The following table covers 15 crystals of space group I-42m and gives their formation energy, density, band gap and volume per atom as calculated with WC in SIESTA. Measured band gaps are usually larger than those that WC gives.

```
crystal	formation energy (eV/atom)	density (g/cm³)	band gap (eV)	volume per atom (Å³)
Au2HgSiTe4	0.081	7.56	0.0	31.1
Cu2HgGeTe4	-0.006	6.59	0.0	28.7
Au2HgSiSe4	-0.020	7.70	0.0	25.3
Cu2HgSnSe4	-0.216	6.36	0.0	24.9
Cu2HgSiSe4	-0.242	6.26	0.0	22.3
NaAg2SbS4	-0.326	4.05	0.5	25.1
MnCu2SnS4	-0.414	4.45	0.0	20.0
Li2HgSiSe4	-0.772	4.92	1.4	23.6
BeCd3O4	-1.436	6.45	0.4	13.2
RbScRu2O6	-1.690	6.18	0.0	11.5
LiScRu2O6	-1.725	5.40	0.0	10.8
NaScRu2O6	-1.736	5.55	0.0	10.9
KScRu2O6	-1.742	5.64	0.0	11.3
Zn3BeO4	-1.844	5.41	1.7	10.3
ZrHf2TiO8	-3.526	7.97	3.3	10.8
```

The volume per atom and the formation energy mostly increase together across the table. KScRu2O6 and LiScRu2O6 go the other way. KScRu2O6 has the larger volume per atom, 11.3 Å³ against 10.8 Å³, and still its formation energy is lower, -1.742 eV/atom against -1.725 eV/atom.